Listed below are 10 crystals that contain europium with their net spin moments per atom. These are calculated values, obtained with LDA in FLEUR MaX-R8.1. The calculations used crystal structures that had previously been relaxed with PBEsol. I should add that the mean atomic mass comes from the formula, not from the calculations.

| crystal | net moment per atom (μB) | mean atomic mass (u) |
|---|---|---|
| EuTe (rock salt) | 3.48 | 139.8 |
| EuS (rock salt) | 3.44 | 92.0 |
| EuTl2 (P6_3/mmc) | 2.33 | 186.9 |
| Eu2Al3In (R-3m) | 2.31 | 83.3 |
| Eu2ZnAl3 (R-3m) | 2.31 | 75.0 |
| EuMg2Bi2 (P-3m1) | 1.40 | 123.7 |
| EuAl4 (I4/mmm) | 1.38 | 52.0 |
| Eu2TiSnO6 (P4/mmm) | 1.37 | 56.6 |
| EuNbO3 (cubic perovskite) | 1.36 | 58.6 |
| EuRh2Si2 (I4/mmm) | 1.35 | 82.8 |

Crystals with a higher mean atomic mass tend, on the whole, to have a larger net spin moment per atom as well. This does not hold for EuRh2Si2 and EuAl4. The mean atomic mass of EuRh2Si2 is higher, at 82.8 u against 52.0 u, but its net spin moment per atom is smaller, at 1.35 μB against 1.38 μB. Although the mean atomic mass of Eu2Al3In and that of EuRh2Si2 are almost equal, at 83.3 u and 82.8 u, their net spin moment per atom differs clearly: 2.31 μB against 1.35 μB. The net spin moment per atom ranges from 1.35 μB for EuRh2Si2 to 3.48 μB for EuTe.